None of the numbers below were measured. The formation energy and mean nearest-neighbour distance of these 17 crystals that contain gold were calculated with PBE+D3(BJ) in VASP 6.6.1. The mean atomic mass is not a calculated result. It follows directly from each crystal's formula.

```
crystal               mean atomic mass (u)  formation energy (eV/atom)  mean nearest-neighbour distance (Å)
AuSO3 (P2_1/m)                          55                      -0.419                               1.6726
Zn2Au2O5 (P-3m1)                        67                      -0.261                               2.1460
AuCl (I4_1/amd)                        116                      -0.198                               2.3136
AlAuSeS (P3m1)                          84                      -0.373                               2.3381
Au4Br3Cl (Imm2)                        133                      -0.171                               2.3897
GaAuTeSe (R3m)                         118                      -0.078                               2.5359
AuSbPI (P3m1)                          119                       0.100                               2.5485
Al2Au (antifluorite)                    84                      -0.396                               2.5938
InAuSbCl (Pmn2_1)                      117                      -0.215                               2.5979
AgAuCl2 (P3m1)                          94                      -0.120                               2.6164
GaAuSb2Se5 (P3m1)                      101                      -0.237                               2.7480
CsRbInAuCl6 (F-43m)                     74                      -1.364                               2.8007
InCdAu2Sn (P-6m2)                      148                      -0.159                               2.8041
AgAuIBr (P3m1)                         128                      -0.192                               2.8043
Ga3Au (P6_3/mmc)                       102                      -0.027                               2.8375
In5Ag4Au3 (P3m1)                       133                       0.045                               2.9282
In3Au (P6_3/mmc)                       135                      -0.007                               2.9330
```

There is a clear tendency here for a higher formation energy to come with a higher mean atomic mass. AuSbPI and InCdAu2Sn go against this trend. AuSbPI has the higher formation energy (0.100 eV/atom against -0.159 eV/atom), yet its mean atomic mass is lower, at 119 u against 148 u. AuSbPI has the highest formation energy in the table, at 0.100 eV/atom, and CsRbInAuCl6 the lowest, at -1.364 eV/atom.